**The degree of spin polarisation near the Fermi level and formation energy of crystals of space group R-3m**

For 9 crystals of space group R-3m, the degree of spin polarisation near the Fermi level and formation energy were calculated with LDA, using VASP. The table collects the results. The column of mean atomic masses is derived from the formulas rather than computed.

| crystal | mean atomic mass (u) | degree of spin polarisation (%) | formation energy (eV/atom) |
|---|---|---|---|
| Sm2YZn4Cd | 95 | 76.4 | -0.283 |
| FeNiPt2Si2 | 93 | 41.7 | -0.256 |
| Fe3Pd | 68 | 40.0 | 0.170 |
| Fe3Rh | 68 | 3.9 | 0.125 |
| TaCrC2 | 64 | 41.6 | -0.220 |
| MnNiS2 | 44 | 4.3 | -0.384 |
| NbCrN2 | 43 | 9.8 | -1.046 |
| LaNdH6 | 36 | 97.0 | -0.724 |
| Cr2CO | 33 | 36.9 | -0.717 |

The highest degree of spin polarisation near the Fermi level belongs to LaNdH6 (97.0 %), the lowest degree of spin polarisation near the Fermi level to Fe3Rh (3.9 %). For these crystals, the mean atomic mass and the degree of spin polarisation near the Fermi level appear unrelated.